Band gap and effective hole mass for a set of crystals that contain chlorine

In SIESTA, we ran LDA calculations on 7 crystals that contain chlorine. The table holds the resulting band gap and effective hole mass. Before these calculations, the structures had been relaxed with another method, PBE+D3(BJ). The column with the mean atomic mass was not calculated in the simulations but taken from the formula of each crystal. As a rule, LDA gives band gaps smaller than those found in measurements. Whether all of these crystals can be made is not something these calculations can show. Some exist only as computed structures.

```
crystal       structure  band gap (eV)  mean atomic mass (u)  hole mass (mₑ)
Ti2BrN2Cl          Pmm2            0.5                 39.85           0.262
LiYPCl              R3m            1.8                 40.57           1.587
HfTi3N4Cl4         Cmm2            0.7                 43.33           0.337
Si2GePb3Cl18        R32            2.1                 57.85           3.001
SiGe2Pb3Cl18        R32            2.0                 59.71           2.985
AlAuCl4            C2/m            1.5                 60.96           2.555
ScAuCl4            C2/m            1.0                 63.95           1.685
```

The largest effective hole mass in the table belongs to Si2GePb3Cl18 and the smallest effective hole mass to Ti2BrN2Cl. The band gap and the effective hole mass tend to move together in this table, although not every pair of crystals follows the pattern. LiYPCl and AlAuCl4 go against this tendency. The band gap is 1.8 eV for LiYPCl and 1.5 eV for AlAuCl4, so it is larger for LiYPCl, but the effective hole mass of LiYPCl is smaller: 1.587 mₑ compared with 2.555 mₑ.